Shear modulus, bulk modulus and minimum direct gap of crystals that contain hafnium

What follows is a table of shear modulus, bulk modulus and minimum direct gap for 11 crystals that contain hafnium, computed with PBE+D3(BJ) in VASP 6.6.1.

| crystal | structure | shear modulus (GPa) | bulk modulus (GPa) | minimum direct gap (eV) |
|---|---|---|---|---|
| ZrHfI4Cl4 | P2 | 5.72 | 10 | 1.941 |
| ZrHfCl8 | P2 | 6.48 | 12 | 3.606 |
| Hf2PS2Cl | Pm | 24.41 | 35 | 0.277 |
| HfSeS | P2_1/m | 26.71 | 37 | 0.739 |
| HfSe2 | CdI2 type | 27.19 | 37 | 1.382 |
| Zr3HfSe6S2 | Pm | 26.78 | 37 | 0.265 |
| Hf3Se2S4 | P-3m1 | 27.64 | 38 | 1.327 |
| ZrHfSe2S2 | P3m1 | 27.25 | 38 | 1.197 |
| HfPtS4 | P2/m | 25.67 | 42 | 0.916 |
| ZrHfI2N2 | R3m | 27.29 | 54 | 1.945 |
| HfO2 | CdI2 type | 41.34 | 69 | 4.920 |

For Zr3HfSe6S2 the minimum direct gap is 0.265 eV, the smallest in the set, whereas HfO2 reaches 4.920 eV, the largest. There's no obvious connection between shear modulus and minimum direct gap in these numbers. For the 6 entries that contain sulfur, the mean minimum direct gap comes to 0.787 eV. The remaining crystals average 2.759 eV. As with any calculation of this kind, it is not clear from these results whether all of these crystals can be made. Some have never been made.